## Density of states at the Fermi level and volume per atom of crystals that contain nickel: calculated values

For 6 crystals that contain nickel, the density of states at the Fermi level and volume per atom were calculated with PBE using SIESTA, and the values are given below.

```
crystal	structure	DOS at the Fermi level (states/eV per atom)	volume per atom (Å³)
Sr2NiIrO6	I4/m	0.2	12.4
NiSi	Pnma	0.2	12.3
NiPtSi2	Pmc2_1	0.3	13.9
Ni6Sn2P	P-62m	0.3	13.5
Ni3PtGe4	Pm	0.4	14.7
La2ZnNiS6	R-3	0.4	20.0
```

The smallest volume per atom was calculated for NiSi and the largest for La2ZnNiS6, with values of 12.3 Å³ and 20.0 Å³ respectively. A tendency is seen for the density of states at the Fermi level to rise with the volume per atom: a larger volume per atom mostly goes with a higher density of states at the Fermi level.

With PBE, volumes are usually slightly overestimated compared with measurement, and densities are therefore slightly too low.